Each of the 9 crystals of four elements in the table was calculated with SevenNet-0 in SevenNet 0.13.0, and the table gives the resulting elastic constant C33, shear modulus and volume per atom.

| crystal | structure | C33 (GPa) | shear modulus (GPa) | volume per atom (Å³) |
|---|---|---|---|---|
| In5SbAs2P2 | R3m | 70 | 15.7 | 29.56 |
| SrZrNi2Sb2 | R3m | 77 | 25.0 | 23.29 |
| Ti2CoNi2Si4 | P3m1 | 203 | 15.0 | 13.82 |
| Cd2SiGeO6 | R3 | 210 | 46.9 | 11.28 |
| CaV2PbO6 | P4/mmm | 225 | 47.2 | 11.82 |
| Al4AgPtRu2 | R-3m | 229 | 33.9 | 14.30 |
| Hf2Ru2AsP | P-6 | 230 | 39.2 | 15.86 |
| YSc2AlO6 | P-6m2 | 247 | 52.5 | 12.55 |
| KSrNb2O6 | P4/mmm | 337 | 83.5 | 13.48 |

Of all the entries, KSrNb2O6 reaches the highest elastic constant C33 and In5SbAs2P2 the lowest, with 337 GPa and 70 GPa respectively. In most pairs of crystals, the one with the higher elastic constant C33 also has the higher shear modulus. The tendency does not hold for Al4AgPtRu2 and Cd2SiGeO6. Although the elastic constant C33 of Al4AgPtRu2 is higher (229 GPa compared with 210 GPa), its shear modulus of 33.9 GPa is lower than the 46.9 GPa of Cd2SiGeO6. The 4 crystals that contain oxygen have a mean elastic constant C33 of 255 GPa, compared with 162 GPa for the others. Not every crystal in this set has necessarily been made, and some exist only on paper. Calculations of this kind cannot settle whether they can be.